The following values of the volume per atom and formation energy refer to 8 crystals of space group Pm and were obtained from PBEsol calculations performed with VASP 6.6.1.

```
crystal       volume per atom (Å³)  formation energy (eV/atom)
MgZn5Cd2O8                  12.837                      -1.497
TiV3Co4Si4                  11.904                      -0.720
HfNb2NiSi4                  14.820                      -0.570
Ni3Pt3Si5Ge                 13.153                      -0.532
HfNiRu2Si4                  14.114                      -0.522
Hf2TiNiSi8                  14.881                      -0.492
Al8InBSb4As6                24.785                      -0.133
In6Sb5As                    33.528                      -0.086
```

Taken as a whole, the data suggest that a larger volume per atom is usually accompanied by a higher formation energy. An exception is MgZn5Cd2O8 compared with TiV3Co4Si4: its volume per atom is larger, 12.837 Å³ against 11.904 Å³, yet its formation energy, -1.497 eV/atom, is lower than the -0.720 eV/atom of TiV3Co4Si4. Of all entries, the formation energy is highest for In6Sb5As and lowest for MgZn5Cd2O8, the values being -0.086 eV/atom and -1.497 eV/atom respectively.